SIESTA 5.4.2 calculations with AM05 give the density and band gap listed here for 7 crystals that contain selenium.

\begin{tabular}{lrrr}
\hline
crystal & structure & density (g/cm³) & band gap (eV) \\
\hline
Mg4Te2SeS & Pm & 3.277 & 2.2 \\
SrMgTeSe & R3m & 4.669 & 1.9 \\
Cd2SeS & R3m & 5.139 & 0.8 \\
MnZnSe2 & P3m1 & 4.749 & 0.5 \\
InCuSe2 & I-42d & 5.594 & 0.0 \\
Ag8SeS3 & Pm-3m & 7.226 & 0.0 \\
Cu2Se & antifluorite & 7.094 & 0.0 \\
\hline
\end{tabular}

The density and the band gap tend to move in opposite directions: a higher density mostly comes with a smaller band gap. The trend fails for Cd2SeS against MnZnSe2. Density: 5.139 g/cm³ and 4.749 g/cm³. Band gap: 0.8 eV and 0.5 eV. So Cd2SeS has the higher density, yet its band gap is larger. SrMgTeSe and MnZnSe2 have nearly the same density, 4.669 g/cm³ and 4.749 g/cm³, but their band gap differs clearly: 1.9 eV against 0.5 eV.